Calculated ionisation energy, surface energy and electron affinity of films with (100) faces

Below are 17 films with (100) faces. Their ionisation energy, surface energy and electron affinity come from PBE calculations run in VASP 6.6.1.

| crystal | crystal structure | film | ionisation energy (eV) | surface energy (J/m²) | electron affinity (eV) |
|---|---|---|---|---|---|
| BiSbSe3(100) | Pnma | 17.4 Å | 5.322 | 0.038 | 4.390 |
| RbCuTe(100) | P4/nmm | 9.4 Å | 2.857 | 0.127 | 2.218 |
| CsLiTeO4(100) | I-4 | 9.1 Å | 6.757 | 0.238 | 4.122 |
| Na2TeO3(100) | Pma2 | 5.3 Å | 4.027 | 0.338 | 1.339 |
| GaIn2As2P(100) | Imm2 | 4.2 Å | 5.218 | 0.389 | 3.606 |
| GaInAs2(100) | C2 | 21.1 Å | 4.851 | 0.480 | 4.477 |
| Ga3In2As3N2(100) | Imm2 | 7.8 Å | 4.674 | 0.485 | 4.572 |
| ZnO(100) | P4_2/mnm | 5.6 Å | 5.424 | 0.510 | 4.057 |
| SnCO4(100) | I-4 | 4.8 Å | 7.730 | 0.513 | 5.747 |
| TiO2(100) | P4_2/mnm | 13.9 Å | 7.575 | 0.589 | 5.394 |
| Al5As2P3(100) | Imm2 | 5.9 Å | 5.437 | 0.865 | 5.097 |
| SiGeO4(100) | Cmmm | 15.3 Å | 7.938 | 1.025 | 5.449 |
| RuTeSe(100) | Pmn2_1 | 9.9 Å | 4.877 | 1.059 | 4.857 |
| Sc5GaN6(100) | C2/m | 13.5 Å | 3.503 | 1.062 | 3.262 |
| ZrHfO4(100) | Cmmm | 10.4 Å | 6.927 | 1.067 | 4.361 |
| Mg4ZnS5(100) | C2/m | 21.2 Å | 5.007 | 1.076 | 3.677 |
| SnSiO4(100) | Pmn2_1 | 9.0 Å | 6.338 | 1.095 | 6.011 |

The highest ionisation energy in the set belongs to SiGeO4(100) at 7.938 eV, the lowest to RbCuTe(100) at 2.857 eV. In most cases a crystal whose ionisation energy is higher than another's also has an electron affinity that is larger. One case against the tendency: CsLiTeO4(100) has an ionisation energy of 6.757 eV and RuTeSe(100) one of 4.877 eV, but the electron affinity of CsLiTeO4(100) (4.122 eV) is smaller than that of RuTeSe(100) (4.857 eV). The tendency also breaks for ZnO(100) and Ga3In2As3N2(100). The ionisation energy is higher for ZnO(100) (5.424 eV) than for Ga3In2As3N2(100) (4.674 eV), yet the electron affinity is smaller for ZnO(100) (4.057 eV) than for Ga3In2As3N2(100) (4.572 eV). Taking only the 8 crystals that contain oxygen, the mean ionisation energy comes to 6.590 eV, against 4.638 eV for the remaining ones.